The table below lists the minimum direct gaps of 14 crystals that contain beryllium, as calculated with PBE in GPAW 26.7.0. The column of mean atomic mass is given for reference and follows from the formula alone.

```
crystal,mean atomic mass (u),minimum direct gap (eV)
KBe2BO3F2 (R32),17.10,6.06
Be2CdHgTe4 (P3m1),105.18,0.81
Zn2BeSeS2 (P3m1),47.14,1.87
MgBeS4 (P2_1/c),26.93,2.10
ZnBeO2 (P3m1),26.60,2.11
ZnBeS2 (P-4m2),34.63,3.23
BeSe (wurtzite),43.99,3.95
MgBeCd2Te4 (Cm),96.07,1.29
Be2CdHgS4 (P3m1),57.41,1.21
Be2CdHgSe4 (P3m1),80.86,0.65
ZnBeTeS (R3m),58.51,0.91
BeCd2Te2Se (P3m1),94.67,0.55
CsBe2BO3F2 (R32),27.53,6.04
NaBe2BO3F2 (R32),15.31,5.74
```

The smallest minimum direct gap was calculated for BeCd2Te2Se, 0.55 eV, whereas KBe2BO3F2 reaches the largest minimum direct gap in the set, 6.06 eV. The minimum direct gaps roughly run against the mean atomic masses, with the smaller minimum direct gaps found mostly among the crystals of higher mean atomic mass. A counterexample is BeSe, whose mean atomic mass (43.99 u) is higher than that of MgBeS4 (26.93 u) but whose minimum direct gap (3.95 eV) is larger than the value for MgBeS4 (2.10 eV). For Be2CdHgTe4 and BeCd2Te2Se, the tendency is not followed either. Be2CdHgTe4 is found to have the higher mean atomic mass of the two (105.18 u and 94.67 u, respectively), whereas the minimum direct gap calculated for Be2CdHgTe4 (0.81 eV) is larger than that calculated for BeCd2Te2Se (0.55 eV).